**Calculated electron affinity, ionisation energy and band gap for films that contain gallium**

The table lists electron affinity, ionisation energy and band gap for 14 films that contain gallium, calculated with PBEsol in GPAW. The calculations used structures previously relaxed with LDA.

| crystal | crystal structure | film | electron affinity (eV) | ionisation energy (eV) | band gap (eV) |
|---|---|---|---|---|---|
| GaCu2BSe4(100) | I-4 | 13.3 Å | 4.68 | 4.96 | 0.28 |
| GaInN2(11-20) | P3m1 | 10.0 Å | 4.56 | 5.39 | 0.82 |
| Ga3AlAs4(010) | Cm | 6.0 Å | 4.45 | 5.31 | 0.85 |
| GaTlSe2(100) | I4/mcm | 3.9 Å | 4.39 | 5.32 | 0.93 |
| GaInAsN(11-20) | R3m | 7.1 Å | 4.24 | 4.46 | 0.23 |
| GaCuO2(10-10) | P6_3/mmc | 12.7 Å | 4.15 | 4.98 | 0.83 |
| GaAlP2(11-20) | P3m1 | 11.5 Å | 4.10 | 5.58 | 1.48 |
| GaSb(110) | zinc blende | 17.1 Å | 4.01 | 4.49 | 0.48 |
| GaInSbAs(11-20) | P3m1 | 8.5 Å | 3.88 | 4.89 | 1.02 |
| GaInSb2(11-20) | R3m | 8.9 Å | 3.76 | 4.49 | 0.73 |
| Ga2AsP(11-20) | R3m | 3.9 Å | 3.76 | 5.41 | 1.66 |
| Al2GaP3(11-20) | P3m1 | 3.8 Å | 3.70 | 5.79 | 2.10 |
| Ga2SbP(11-20) | R3m | 4.0 Å | 3.54 | 5.10 | 1.56 |
| LiGaO2(11-20) | R-3m | 4.3 Å | 3.34 | 5.45 | 2.11 |

The ionisation energy is highest for Al2GaP3(11-20) at 5.79 eV and lowest for GaInAsN(11-20) at 4.46 eV. A higher ionisation energy tends to go with a larger band gap in this set. Counterexample: GaInN2(11-20), ionisation energy 5.39 eV, band gap 0.82 eV, against GaInSbAs(11-20), ionisation energy 4.89 eV, band gap 1.02 eV. The ionisation energy is higher for GaInN2(11-20), the band gap smaller. Likewise, GaCu2BSe4(100) has a higher ionisation energy than GaInSb2(11-20), with 4.96 eV against 4.49 eV, but a smaller band gap, with 0.28 eV against 0.73 eV.